## Calculated density, formation energy and volume per atom for crystals that contain oxygen

Below, the density, formation energy and volume per atom are listed for 11 crystals that contain oxygen. These values were obtained from calculations with MACE-MPA-0+D3(BJ) in MACE. Unlike the other columns, the mean atomic mass follows from the formula and not from the calculations.

```
crystal	density (g/cm³)	formation energy (eV/atom)	mean atomic mass (u)	volume per atom (Å³)
CeHfO4 (P4/nmm)	8.814	-3.663	63.8	12.01
LuYO3 (I4/mcm)	7.576	-3.520	62.4	13.67
TaAlO4 (P-4m2)	7.545	-2.958	45.3	9.97
LaInO3 (Pnma)	7.092	-2.771	60.3	14.13
Ba2LaTaO6 (C2/m)	7.029	-3.330	69.1	16.31
YGa3O6 (R3)	6.021	-2.447	39.4	10.87
Na2PbO2 (P2_12_12_1)	5.777	-1.427	57.0	16.39
CaSb2O6 (P-31m)	5.183	-2.172	42.2	13.51
ZnGeO3 (Amm2)	4.246	-1.696	37.2	14.55
NaNbO3 (Amm2)	4.234	-2.595	32.8	12.86
AlAsO4 (P3_121)	3.292	-2.163	27.7	13.95
```

Of all crystals listed, Na2PbO2 has the highest formation energy, at -1.427 eV/atom, and CeHfO4 the lowest, at -3.663 eV/atom. A tendency can be seen for the density to be lower where the formation energy is higher. This does not hold for Na2PbO2 and NaNbO3. The formation energy of Na2PbO2 is higher (-1.427 eV/atom against -2.595 eV/atom), but its density is higher, at 5.777 g/cm³ against 4.234 g/cm³.